For 12 crystals of space group I2_12_12_1, the table lists the transverse speed of sound, Poisson's ratio and bulk modulus as computed with PET-OMat-S. I ran all calculations in UPET 0.3.1.

| crystal | transverse speed of sound (km/s) | Poisson's ratio | bulk modulus (GPa) |
|---|---|---|---|
| GaBP2 | 4.6 | 0.205 | 108 |
| SiGePbC | 2.4 | 0.274 | 70 |
| AlGaAsP | 3.4 | 0.245 | 70 |
| ZnSiSbAs | 2.7 | 0.244 | 56 |
| ZnGeSbP | 2.5 | 0.269 | 55 |
| SiSn | 2.7 | 0.242 | 53 |
| MgSnAsP | 2.6 | 0.278 | 49 |
| AlAgTeS | 1.8 | 0.341 | 44 |
| MgPbAsP | 1.9 | 0.313 | 42 |
| MgSnSbP | 2.2 | 0.290 | 42 |
| MgCdTeSe | 1.8 | 0.337 | 39 |
| MgSnBiP | 1.8 | 0.304 | 38 |

As a rule, though not without exceptions, the crystals with a higher Poisson's ratio are those whose transverse speed of sound is lower. An exception: AlGaAsP has a higher Poisson's ratio than SiSn (0.245 against 0.242), yet its transverse speed of sound of 3.4 km/s is higher than the 2.7 km/s of SiSn. The Poisson's ratio ranges from 0.205 for GaBP2 to 0.341 for AlAgTeS. Among the crystals, 5 contain magnesium. Their mean Poisson's ratio is 0.304, compared with 0.260 for the others.